**Crystals that contain copper: formation energy and mean nearest-neighbour distance**

Calculated values (PET-OMat-S, UPET) of the formation energy and mean nearest-neighbour distance for 11 crystals that contain copper follow.

| crystal | formation energy (eV/atom) | mean nearest-neighbour distance (Å) |
|---|---|---|
| Al2CoCu (P2_1) | −0.3708 | 2.417 |
| LiCuCl2 (P3m1) | −1.2531 | 2.353 |
| Ti4CoNiCu2 (P2_1/m) | −0.1990 | 2.536 |
| ScCuS2 (P-4m2) | −1.1603 | 2.369 |
| Al3CoNiCu (Cmcm) | −0.3209 | 2.451 |
| Ni2CuAg3Sn2 (Pm) | 0.0270 | 2.705 |
| Al6Ni4CuPt (Pm) | −0.6350 | 2.509 |
| MnCu3 (Cmmm) | 0.1153 | 2.579 |
| MnAlCoCu (P4mm) | −0.1996 | 2.498 |
| CoCuRu (Imm2) | 0.2506 | 2.535 |
| Cu2AuSn (P4/mmm) | −0.0083 | 2.795 |

The largest mean nearest-neighbour distance in the table belongs to Cu2AuSn (2.795 Å), the smallest to LiCuCl2 (2.353 Å). The tendency is clear but not strict: a larger mean nearest-neighbour distance usually means a higher formation energy.

Cu2AuSn goes against this: its mean nearest-neighbour distance is larger than that of CoCuRu (2.795 Å against 2.535 Å), yet its formation energy is lower (−0.0083 eV/atom against 0.2506 eV/atom). The trend fails for Al6Ni4CuPt and Al3CoNiCu as well: although Al6Ni4CuPt has the larger mean nearest-neighbour distance of the two (2.509 Å, compared with 2.451 Å for Al3CoNiCu), its formation energy of −0.6350 eV/atom is lower than the −0.3209 eV/atom of Al3CoNiCu.